Here are 12 crystals of space group Imm2 with their net spin moment per atom, density and volume per atom. None of these numbers were measured. They come from PBE calculations run in SIESTA. The mean atomic mass is simply worked out from the chemical formula, not from the calculations.

| crystal | net moment per atom (μB) | density (g/cm³) | volume per atom (Å³) | mean atomic mass (u) |
|---|---|---|---|---|
| TiNbCrN3 | 0.358 | 6.59 | 9.86 | 39.1 |
| TiNbVN3 | 0.147 | 6.55 | 9.88 | 39.0 |
| TiV3O8 | 0.249 | 4.47 | 10.18 | 27.4 |
| CoNiCu | 0.775 | 8.94 | 11.21 | 60.4 |
| TiTa2CrO8 | 0.331 | 7.23 | 11.29 | 49.1 |
| TiTa2VO8 | 0.250 | 7.16 | 11.37 | 49.1 |
| ZrTi2NbO8 | 0.068 | 4.84 | 11.66 | 34.0 |
| TiTa2MoO8 | 0.265 | 7.51 | 11.67 | 52.8 |
| TiTa2NbO8 | 0.141 | 7.43 | 11.74 | 52.6 |
| NiCuRh | 0.449 | 9.98 | 12.48 | 75.0 |
| Cs2MnFeS4 | 0.591 | 3.55 | 29.50 | 63.1 |
| MnCd4Te5 | 0.500 | 5.35 | 35.44 | 114.3 |

- At the top for net spin moment per atom stands CoNiCu, with 0.775 μB. At the bottom stands ZrTi2NbO8, with 0.068 μB.
- Crystals with a higher mean atomic mass mostly have a larger net spin moment per atom as well. The rule is not strict, though.
- The tendency does not hold for TiTa2NbO8 and TiNbCrN3. With 52.6 u against 39.1 u, TiTa2NbO8 has the higher mean atomic mass, but with 0.141 μB against 0.358 μB, its net spin moment per atom is smaller.
- Split the table in two. The 8 crystals that contain titanium average 0.226 μB in net spin moment per atom, the rest 0.579 μB.